Computed densities of states near the Fermi level for crystals of three elements

Listed below are the densities of states near the Fermi level of 10 crystals of three elements, as calculated with LDA+SOC in GPAW. These calculations start from structures that had already been relaxed with PBE+D3(BJ). The mean atomic mass is not a result of the calculations. It follows directly from the chemical formula.

<table>
<tr><th>crystal</th><th>mean atomic mass (u)</th><th>DOS within 0.2 eV of the Fermi level (states/eV per atom)</th></tr>
<tr><td>TaSeS (P6_3mc)</td><td>97.3</td><td>0.76</td></tr>
<tr><td>Re2SeS3 (P3m1)</td><td>91.3</td><td>0.74</td></tr>
<tr><td>ReSeS (R3m)</td><td>99.1</td><td>0.69</td></tr>
<tr><td>CuSnO2 (P4mm)</td><td>53.6</td><td>0.44</td></tr>
<tr><td>ReWS4 (Cm)</td><td>83.0</td><td>0.42</td></tr>
<tr><td>TaMoSe4 (P-6m2)</td><td>98.8</td><td>0.41</td></tr>
<tr><td>TaMoS4 (P-6m2)</td><td>67.5</td><td>0.38</td></tr>
<tr><td>TiSeS (P-3m1)</td><td>53.0</td><td>0.29</td></tr>
<tr><td>PtSnSe4 (P-3m1)</td><td>104.9</td><td>0.22</td></tr>
<tr><td>Ga2TeSe (Cm)</td><td>86.5</td><td>0.02</td></tr>
</table>

The highest density of states near the Fermi level in the table belongs to TaSeS, at 0.76 states/eV per atom, and the lowest to Ga2TeSe, at 0.02 states/eV per atom. In this table, mean atomic mass and density of states near the Fermi level show no clear relation. Averaged over the 6 crystals that contain sulfur, the density of states near the Fermi level is 0.55 states/eV per atom, against 0.27 states/eV per atom for the rest. TaSeS and TaMoSe4 have nearly the same mean atomic mass (97.3 u and 98.8 u) but clearly different density of states near the Fermi level: 0.76 states/eV per atom against 0.41 states/eV per atom.